**Calculated volume per atom, lattice parameter c, band gap and density of crystals of the CdI2 type**

The values in the table are the volume per atom, lattice parameter c, band gap and density of 7 crystals of the CdI2 type, each calculated with r2SCAN+D4 in VASP 6.6.1.

```
crystal  volume per atom (Å³)  c (Å)  band gap (eV)  density (g/cm³)
SiTe2                    28.1  6.792            0.0            5.583
SiSe2                    21.7  6.204            0.7            4.744
MgI2                     34.8  6.965            4.1            4.425
MgBr2                    26.8  6.333            5.2            3.804
MgCl2                    22.2  5.873            6.5            2.377
BeCl2                    17.5  5.761            6.5            2.525
MgF2                     11.6  4.311            7.9            2.974
```

Where the lattice parameter c was larger, the volume per atom was usually larger too. One exception was SiSe2 compared with MgCl2. Its lattice parameter c was larger, at 6.204 Å versus 5.873 Å, but its volume per atom, at 21.7 Å³, was smaller than the 22.2 Å³ of MgCl2.